## Change in volume per atom and maximum gap near the Fermi level calculated for point defects in crystals that contain hafnium

Calculations with PBE+D3(BJ) in VASP give the change in volume per atom and maximum gap near the Fermi level of the 9 point defects in crystals that contain hafnium listed in the table below.

| crystal | crystal structure | defect | change in volume (%) | max. gap near the Fermi level (eV) |
|---|---|---|---|---|
| ZrHf3Se2S6 | Cm | I-doped, cell of 24 atoms | 2.10 | 0.44 |
| ZrHf3SeS7 | Cm | Y-doped, cell of 24 atoms | 0.80 | 0.47 |
| HfSn2SeS5 | P3m1 | Br-doped, cell of 36 atoms | 0.68 | 0.77 |
| ZrHf2S6 | P-3m1 | Cl-doped, cell of 36 atoms | -0.15 | 0.68 |
| ZrHfSe2S2 | P3m1 | Br-doped, cell of 24 atoms | -0.21 | 0.29 |
| HfSnS4 | P3m1 | 6.25% P | -0.27 | 0.70 |
| HfSe2 | CdI2 type | Cl-doped, cell of 27 atoms | -0.90 | 0.40 |
| Hf2Sn3Se3S7 | P3m1 | 4.76% P | -1.26 | 0.28 |
| HfSeS | Cm | 16.7% N | -2.90 | 0.73 |

Between the maximum gap near the Fermi level and the change in volume per atom no clear relation can be seen in this table. The largest maximum gap near the Fermi level in the table belongs to Br-doped HfSn2SeS5 (0.77 eV), the smallest to Hf2Sn3Se3S7 with 4.76% P (0.28 eV).